# Computed minimum direct gaps of crystals that contain selenium

This table holds calculated minimum direct gaps for 9 crystals that contain selenium. The calculations used WC and were run in GPAW. Before these calculations, I relaxed the crystal structures with r2SCAN. The mean atomic mass column is derived from the formulas, not from the calculations.

```
crystal	minimum direct gap (eV)	mean atomic mass (u)
Pb3TeSe2 (P2/m)	0.22	151.2
Ta3VSe10 (Amm2)	0.29	98.8
PbSe (rock salt)	0.32	143.1
GaTlSe2 (I4/mcm)	0.38	108.0
MgCd6Te6Se (Cm)	0.65	110.2
Ga2Se3 (I4_1md)	1.72	75.3
Cs2Se (Pnma)	1.83	114.9
Al2Se2S (Imm2)	2.19	48.8
NaHSeO4 (P2_1/c)	3.81	23.9
```

In this set, NaHSeO4 has the largest minimum direct gap and Pb3TeSe2 the smallest minimum direct gap, with values of 3.81 eV and 0.22 eV. Crystals with a larger minimum direct gap mostly have a lower mean atomic mass. Cs2Se does not follow this: its minimum direct gap is larger than that of Ta3VSe10 (1.83 eV against 0.29 eV), yet its mean atomic mass is higher (114.9 u against 98.8 u).